All mean nearest-neighbour distance and surface energy values for the 15 films that contain magnesium below were calculated in UPET 0.3.1 at the PET-OMat-S+D3(BJ) level.

```
crystal             crystal structure    film  mean nearest-neighbour distance (Å)  surface energy (J/m²)
MgTa2O6(001)                 P4_2/mnm  13.8 Å                                1.937                    2.3
Mg2SiSnN4(100)                    I-4   4.7 Å                                1.904                    1.8
MgSb2O6(100)                 P4_2/mnm   9.5 Å                                1.980                    1.5
MgTi2O5(001)                     Cmcm   5.1 Å                                1.823                    1.5
MgO(001)                    rock salt   8.4 Å                                2.104                    1.4
LiMgN(101)                   P4_2/mmc   5.8 Å                                2.086                    1.1
MgVO3(010)                       Cmcm   5.1 Å                                1.842                    1.0
MgSnAs2(110)                    I-42d   8.7 Å                                2.592                    0.7
CaMg2Bi2(0001)                  P-3m1   7.6 Å                                2.915                    0.7
KMgAs(100)                     P4/nmm   9.2 Å                                2.848                    0.7
MgSe(11-20)                  wurtzite   8.4 Å                                2.521                    0.6
MgZnSe2(11-20)                   P3m1   8.2 Å                                2.451                    0.5
Mg3HgTe2S2(11-20)                P3m1   6.5 Å                                2.519                    0.4
MgZn2Cd2Te5(11-20)                R3m   6.7 Å                                2.685                    0.4
MgCdTe2(11-20)                   P3m1   9.1 Å                                2.765                    0.4
```

In general, a larger mean nearest-neighbour distance goes along with a lower surface energy in this set. This is not without exceptions. CaMg2Bi2(0001), whose mean nearest-neighbour distance of 2.915 Å is larger than that of Mg3HgTe2S2(11-20) (2.519 Å), has a surface energy of 0.7 J/m², which is higher than the 0.4 J/m² of Mg3HgTe2S2(11-20).